Density of states near the Fermi level and defect formation energy computed for point defects in crystals that contain platinum

The table lists the density of states near the Fermi level and defect formation energy of 13 point defects in crystals that contain platinum, as calculated with PBE in GPAW 26.7.0.

| crystal | crystal structure | defect | DOS within 0.4 eV of the Fermi level (states/eV per atom) | defect formation energy (eV) |
|---|---|---|---|---|
| Fe6NiPt | Fm-3m | Pt vacancy, cell of 31 atoms | 1.170 | 2.6 |
| MgPtO2 | R-3m | Pt-on-Mg antisite, cell of 28 atoms | 0.629 | 3.1 |
| Ti4Al7Pt | Pmmm | Ti vacancy (next to 10 Al and 2 Ti), cell of 23 atoms | 0.608 | 2.0 |
| BaPtSb | P-6m2 | Sb vacancy, cell of 23 atoms | 0.549 | 2.6 |
| PtSb | NiAs type | H interstitial, cell of 33 atoms | 0.468 | 1.0 |
| PdPtTe2Se2 | Pm | Te-on-Pd antisite, cell of 24 atoms | 0.406 | 1.4 |
| BaPtP | P2_13 | C interstitial, cell of 25 atoms | 0.397 | 2.7 |
| PtTeSe | P3m1 | Te-on-Pt antisite, cell of 27 atoms | 0.388 | 1.8 |
| PdPtGe2 | Pmn2_1 | Pd vacancy, cell of 31 atoms | 0.315 | 1.3 |
| InPt5As | P4/mmm | In-on-As antisite, cell of 28 atoms | 0.305 | 0.7 |
| PdPt3Si4 | Pm | Si vacancy (site 2 of 4), cell of 31 atoms | 0.241 | 0.5 |
| Al3CuPt | P-3m1 | Cu interstitial, cell of 31 atoms | 0.224 | 0.1 |
| LaLuPt2Bi2 | R3m | Pt vacancy (next to 4 Bi, 1 La and 3 Lu), cell of 23 atoms | 0.135 | 1.8 |

Crystals with a higher density of states near the Fermi level tend to have a higher defect formation energy as well. An exception is the H interstitial in PtSb: its density of states near the Fermi level is higher than that of the Pt vacancy in LaLuPt2Bi2 (0.468 states/eV per atom against 0.135 states/eV per atom), yet its defect formation energy is lower (1.0 eV against 1.8 eV). The density of states near the Fermi level ranges from 0.135 states/eV per atom for the Pt vacancy in LaLuPt2Bi2 to 1.170 states/eV per atom for the Pt vacancy in Fe6NiPt. Only neutral defects are considered, and the pure elements serve as the source and sink of the exchanged atoms.